## Maximum gap near the Fermi level and defect formation energy across a set of point defects in crystals that contain barium

The table below lists the maximum gap near the Fermi level and defect formation energy of 8 point defects in crystals that contain barium, all calculated with r2SCAN in VASP.

| crystal | crystal structure | defect | max. gap near the Fermi level (eV) | defect formation energy (eV) |
|---|---|---|---|---|
| Ba3MgTaNbO9 | P3m1 | Ba vacancy (site 3 of 3), cell of 29 atoms | 2.95 | 9.8 |
| Ba2LaTaO6 | R-3 | Ta interstitial, cell of 31 atoms | 2.16 | 6.1 |
| Ba3Zr2O7 | I4/mmm | O vacancy (site 3 of 3), cell of 23 atoms | 2.71 | 6.6 |
| BaLiAgGeSe4 | I-4 | Li interstitial, cell of 33 atoms | 1.09 | -0.1 |
| BaSrCd4P4 | C2/m | Ba interstitial, cell of 31 atoms | 1.11 | 1.5 |
| BaIF | P4/nmm | I vacancy, cell of 23 atoms | 3.40 | 4.0 |
| KBa4Sb3O | I4/mcm | O vacancy, cell of 35 atoms | 0.76 | 5.9 |
| Ba2TaBiO6 | R-3 | Bi-on-Ta antisite, cell of 40 atoms | 0.33 | 7.7 |

The two ends of the range in maximum gap near the Fermi level are marked by the I vacancy in BaIF, with 3.40 eV, and by the Bi-on-Ta antisite in Ba2TaBiO6, with 0.33 eV. No clear relation between the defect formation energy and the maximum gap near the Fermi level is apparent in this table.

Here the defects carry no charge, and each energy refers to exchange of atoms with the pure elements.